Computed volume per atom and formation energy for crystals of space group R-3m

Listed below are 11 crystals of space group R-3m together with their volume per atom and formation energy. These values were obtained from LDA calculations in VASP. The mean atomic mass is not a calculated result. It follows directly from the chemical formula.

```json
[
  {"crystal": "TiWC2", "volume per atom (Å³)": 9.88, "mean atomic mass (u)": 64, "formation energy (eV/atom)": -0.5256},
  {"crystal": "HgPbS2", "volume per atom (Å³)": 22.30, "mean atomic mass (u)": 118, "formation energy (eV/atom)": -0.3677},
  {"crystal": "Zr2CO", "volume per atom (Å³)": 12.12, "mean atomic mass (u)": 53, "formation energy (eV/atom)": -2.0681},
  {"crystal": "MgHfSb2", "volume per atom (Å³)": 24.19, "mean atomic mass (u)": 112, "formation energy (eV/atom)": -0.3580},
  {"crystal": "CsICl2", "volume per atom (Å³)": 31.40, "mean atomic mass (u)": 83, "formation energy (eV/atom)": -1.4392},
  {"crystal": "SrLi4P2", "volume per atom (Å³)": 16.81, "mean atomic mass (u)": 25, "formation energy (eV/atom)": -0.9020},
  {"crystal": "NaAsF4", "volume per atom (Å³)": 11.88, "mean atomic mass (u)": 29, "formation energy (eV/atom)": -2.4195},
  {"crystal": "NiIr", "volume per atom (Å³)": 12.26, "mean atomic mass (u)": 125, "formation energy (eV/atom)": 0.0298},
  {"crystal": "V5CN4", "volume per atom (Å³)": 8.35, "mean atomic mass (u)": 32, "formation energy (eV/atom)": -1.2446},
  {"crystal": "Hf2Al3Ni", "volume per atom (Å³)": 15.50, "mean atomic mass (u)": 83, "formation energy (eV/atom)": -0.5458},
  {"crystal": "LiNbN2", "volume per atom (Å³)": 12.06, "mean atomic mass (u)": 32, "formation energy (eV/atom)": -1.0479}
]
```

- At 0.0298 eV/atom, the formation energy of NiIr is the highest in this set. That of NaAsF4, at -2.4195 eV/atom, is the lowest.
- As a rule, though not without exceptions, the crystals with the higher formation energy are also those with the higher mean atomic mass.
- The tendency is not followed by SrLi4P2 and Zr2CO. Here SrLi4P2 has the higher formation energy, -0.9020 eV/atom compared with -2.0681 eV/atom, while its mean atomic mass of 25 u is lower than the value of 53 u for Zr2CO.
- The comparison of LiNbN2 with CsICl2 also runs counter to the tendency, since LiNbN2 has a higher formation energy than CsICl2, -1.0479 eV/atom against -1.4392 eV/atom, but its mean atomic mass of 32 u is lower than the 83 u found for CsICl2.

LDA usually gives volumes slightly smaller than measured, and therefore densities slightly too high.